A table of crystals that contain germanium and their minimum direct gaps

We calculated the minimum direct gaps for 9 crystals that contain germanium with PBE+D3(BJ) in VASP 6.6.1, and the results are listed below. A different method, PBEsol, was used earlier to relax the crystal structures. Unlike the other columns, the mean atomic mass is not calculated from the crystal structure but from the formula alone.

| crystal | structure | mean atomic mass (u) | minimum direct gap (eV) |
|---|---|---|---|
| Al2SiGeO7 | Cm | 24.24 | 3.722 |
| SiGeO4 | C2 | 27.45 | 4.292 |
| Si3Ge3N8 | Pm | 29.59 | 3.367 |
| GeO2 | P3_221 | 34.88 | 3.266 |
| GeO2 | C222_1 | 34.88 | 3.505 |
| GeO2 | Fd-3m | 34.88 | 2.475 |
| GeO2 | P6_222 | 34.88 | 3.285 |
| Ge3N4 | P31c | 39.13 | 2.322 |
| ZnCdGeO4 | Imma | 44.92 | 0.703 |

Of all the crystals in the table, SiGeO4 has the largest minimum direct gap, 4.292 eV, and ZnCdGeO4 has the smallest, 0.703 eV. There is a tendency here: a larger minimum direct gap usually goes along with a lower mean atomic mass. SiGeO4 and Al2SiGeO7 go against this. With 4.292 eV, SiGeO4 has the larger minimum direct gap (for Al2SiGeO7 it is 3.722 eV), but the mean atomic mass of SiGeO4, 27.45 u, is higher than that of Al2SiGeO7, 24.24 u. The 3 crystals that contain silicon have a mean minimum direct gap of 3.794 eV. For the others, the mean is 2.593 eV.